### Calculated Fermi velocity and density of states near the Fermi level of crystals of three elements

I calculated the Fermi velocity and density of states near the Fermi level for 17 crystals of three elements with PBEsol, using FLEUR, and list the results below. Unlike the other columns, the mean atomic mass is fixed by the formula.

| crystal | mean atomic mass (u) | mean Fermi velocity (×10⁵ m/s) | DOS within 0.2 eV of the Fermi level (states/eV per atom) |
|---|---|---|---|
| NbSF2 (P4/mmm) | 40.7 | 5.045 | 0.46 |
| Ni2NCl (P3m1) | 41.7 | 2.517 | 0.77 |
| Ti2SiGe (Pmmm) | 49.1 | 3.838 | 0.58 |
| Ti2AlRu (P4/mmm) | 55.9 | 2.405 | 0.97 |
| GaAlAs2 (R-3m) | 61.6 | 7.425 | 0.50 |
| GaSbP2 (P-4m2) | 63.4 | 5.514 | 0.49 |
| MgGaCd (I-4m2) | 68.8 | 11.207 | 0.43 |
| Li2GaPt (F-43m) | 69.7 | 8.762 | 0.33 |
| TaAl2Ni (I4/mmm) | 73.4 | 2.678 | 0.82 |
| HfMoC2 (P4/mmm) | 74.6 | 6.665 | 0.40 |
| TiNi2Au (Heusler) | 90.6 | 3.129 | 1.01 |
| InCu2Sb (P-6m2) | 90.9 | 10.081 | 0.29 |
| Fe2NiPt (I4/mmm) | 91.4 | 4.348 | 0.62 |
| CoNiTe2 (R-3m) | 93.2 | 4.337 | 0.88 |
| CoCu2Pt (R3m) | 95.3 | 3.851 | 0.79 |
| NiPtGe (I-4m2) | 108.8 | 8.481 | 0.31 |
| CaLiPb2 (F-43m) | 115.4 | 6.152 | 0.44 |

The Fermi velocity ranges from 2.405 ×10⁵ m/s for Ti2AlRu to 11.207 ×10⁵ m/s for MgGaCd. Where the density of states near the Fermi level is higher, the Fermi velocity tends to be lower. MgGaCd and NiPtGe go against this: MgGaCd has the higher density of states near the Fermi level of the two (0.43 states/eV per atom against 0.31 states/eV per atom), yet its Fermi velocity is higher (11.207 ×10⁵ m/s against 8.481 ×10⁵ m/s). Another case I noted: the density of states near the Fermi level of CoNiTe2 is higher than that of Ni2NCl (0.88 states/eV per atom and 0.77 states/eV per atom), while its Fermi velocity, at 4.337 ×10⁵ m/s, is higher than the 2.517 ×10⁵ m/s I obtained for Ni2NCl. Among the 4 entries that contain gallium, the Fermi velocity averages 8.227 ×10⁵ m/s. The remaining crystals average 4.887 ×10⁵ m/s.